None of the numbers below were measured. The outward shift of the neighbours, gap between filled and empty levels and defect formation energy of these 7 point defects in crystals that contain zirconium were calculated with PBEsol in Quantum ESPRESSO 7.5.

| crystal | crystal structure | defect | mean outward shift of neighbours (Å) | gap between filled and empty levels (eV) | defect formation energy (eV) |
|---|---|---|---|---|---|
| ZrCdN2 | R-3m | Cd-on-Zr antisite, cell of 28 atoms | 0.160 | 0.000 | 7.37 |
| Sr2ZrHfO6 | Pmna | Zr vacancy, cell of 39 atoms | 0.064 | 0.000 | 17.14 |
| BaZr2PbO6 | I4mm | Zr vacancy, cell of 29 atoms | 0.055 | 0.000 | 16.82 |
| ZrSiS | Cmme | Si-on-S antisite, +1.6% biaxial strain in the (110) plane, cell of 24 atoms | 0.014 | 0.000 | 2.90 |
| ZrHf3O8 | I-42m | Zr-on-Hf antisite (4-fold site), cell of 24 atoms | 0.005 | 4.370 | 0.31 |
| Zr2HfTiO8 | I-4 | Hf-on-Zr antisite (4-fold site), cell of 24 atoms | −0.004 | 3.403 | −0.24 |
| Zr2SN2 | P6_3/mmc | S vacancy, cell of 29 atoms | −0.010 | 0.000 | 3.73 |

No crystal in the table exceeds the outward shift of the neighbours of the Cd-on-Zr antisite in ZrCdN2, at 0.160 Å, and none falls below that of the S vacancy in Zr2SN2, at −0.010 Å. Here defect formation energy and outward shift of the neighbours go hand in hand. Where the defect formation energy is higher, the outward shift of the neighbours is usually larger too. Not every crystal fits. The S vacancy in Zr2SN2 has a defect formation energy of 3.73 eV and the Zr-on-Hf antisite in ZrHf3O8 one of 0.31 eV, so the defect formation energy of the S vacancy in Zr2SN2 is higher. Yet the outward shift of the neighbours of the S vacancy in Zr2SN2 is smaller: −0.010 Å against 0.005 Å. Defect energies here describe neutral defects, where atoms are exchanged with the pure elements.